This table gives mean nearest-neighbour distance and energy above the bulk for 13 sheets that contain sulfur. They were computed in VASP at the r2SCAN+rVV10 level.

```
crystal            form  mean nearest-neighbour distance (Å)  energy above the bulk (J/m²)
ReSnS4     single layer                               2.2947                          0.87
WS2            5 layers                               2.4085                          0.40
VSnS4          2 layers                               2.4103                          0.28
GeS            2 layers                               2.4165                          0.49
Hf2TiS6    single layer                               2.4664                          0.30
Ta2ZnS4    single layer                               2.4766                          0.37
MoSnSe2S2      2 layers                               2.4869                          0.37
HfTiSe2S2  single layer                               2.4969                          0.31
ZrSnS4         3 layers                               2.5572                          0.29
W2Te3S     single layer                               2.5616                          0.32
HfSeS      single layer                               2.5812                          0.29
Sc2Ge2S5   single layer                               2.5893                          0.28
Sn2SeS3        3 layers                               2.5920                          0.28
```

At 2.5920 Å, the mean nearest-neighbour distance of Sn2SeS3 is the largest in the table. The smallest is that of ReSnS4, at 2.2947 Å. The mean nearest-neighbour distance and the energy above the bulk tend to move in opposite directions: a larger mean nearest-neighbour distance usually goes with a lower energy above the bulk. W2Te3S and VSnS4 go against this tendency. The mean nearest-neighbour distance of W2Te3S is larger (2.5616 Å against 2.4103 Å), yet its energy above the bulk is higher: 0.32 J/m² against 0.28 J/m².